For 9 crystals that contain silicon, the Fermi velocity, longitudinal speed of sound and formation energy listed here were obtained from calculations with PBE, carried out in GPAW.

| crystal | mean Fermi velocity (×10⁵ m/s) | longitudinal speed of sound (km/s) | formation energy (eV/atom) |
|---|---|---|---|
| GaCuSi (half-Heusler) | 9.022 | 4.4 | 0.113 |
| PdSi (CsCl type) | 8.578 | 4.9 | -0.251 |
| TaSi (Cmmm) | 8.186 | 5.2 | -0.232 |
| Nb2SiC (P4/mmm) | 5.625 | 7.2 | -0.012 |
| TiWSi2 (P-6m2) | 4.433 | 5.9 | -0.274 |
| CoPdSi (half-Heusler) | 4.262 | 5.7 | -0.370 |
| ZrHfSi2 (P4/mmm) | 3.850 | 5.1 | -0.636 |
| FeSi2 (P4/mmm) | 2.318 | 8.4 | -0.359 |
| VNiSi (half-Heusler) | 1.334 | 6.9 | -0.330 |

As a rule, the Fermi velocity and the longitudinal speed of sound move in opposite directions in this table, although individual crystals may depart from this. Compare Nb2SiC and ZrHfSi2: the Fermi velocity is higher for Nb2SiC (5.625 ×10⁵ m/s against 3.850 ×10⁵ m/s), whereas the longitudinal speed of sound of Nb2SiC is higher (7.2 km/s against 5.1 km/s). This does not follow the tendency.